# Values of volume per atom and Fermi velocity for crystals of space group Pmm2

Calculations with PBE in Quantum ESPRESSO 7.5 yield the volume per atom and Fermi velocity of the 8 crystals of space group Pmm2 in the table.

<table>
<tr><th>crystal</th><th>volume per atom (Å³)</th><th>mean Fermi velocity (×10⁵ m/s)</th></tr>
<tr><td>AgIrW2</td><td>15.7</td><td>3.833</td></tr>
<tr><td>GeSnPbC</td><td>24.5</td><td>6.022</td></tr>
<tr><td>CoNiCuIr</td><td>12.2</td><td>2.619</td></tr>
<tr><td>MgZnFeNi</td><td>13.5</td><td>3.713</td></tr>
<tr><td>AlInAsN</td><td>18.8</td><td>7.385</td></tr>
<tr><td>Co2NiIr</td><td>12.0</td><td>2.676</td></tr>
<tr><td>TaMoN2</td><td>10.6</td><td>4.320</td></tr>
<tr><td>Ag3Sb</td><td>20.1</td><td>8.691</td></tr>
</table>

The volume per atom ranges from 10.6 Å³ for TaMoN2 to 24.5 Å³ for GeSnPbC. A higher Fermi velocity mostly goes with a larger volume per atom. An exception is TaMoN2: its Fermi velocity is higher than that of CoNiCuIr (4.320 ×10⁵ m/s against 2.619 ×10⁵ m/s), yet its volume per atom is smaller (10.6 Å³ against 12.2 Å³). The 3 crystals that contain nickel have a mean volume per atom of 12.6 Å³, the others one of 17.9 Å³.

As PBE usually overestimates volumes slightly, the resulting densities are slightly too low.